The table holds mean nearest-neighbour distance and effective electron mass for 7 crystals with the cubic perovskite structure that contain iodine. The values come from TPSS calculations run in VASP 6.6.1.

```
crystal  mean nearest-neighbour distance (Å)  electron mass (mₑ)
NaGeI3                                 3.164               0.085
TlGeI3                                 3.158               0.083
CsGeI3                                 3.253               0.111
CsBaI3                                 3.690               0.400
RbGeI3                                 3.202               0.104
KGeI3                                  3.189               0.097
CsSrI3                                 3.517               0.343
```

Of all entries, CsBaI3 has the largest mean nearest-neighbour distance, at 3.690 Å, and TlGeI3 the smallest, at 3.158 Å. Every crystal holds the same place whether sorted by mean nearest-neighbour distance or by effective electron mass. Going down the group, each step raises the mean nearest-neighbour distance: NaGeI3 3.164 Å, KGeI3 3.189 Å, RbGeI3 3.202 Å, CsGeI3 3.253 Å.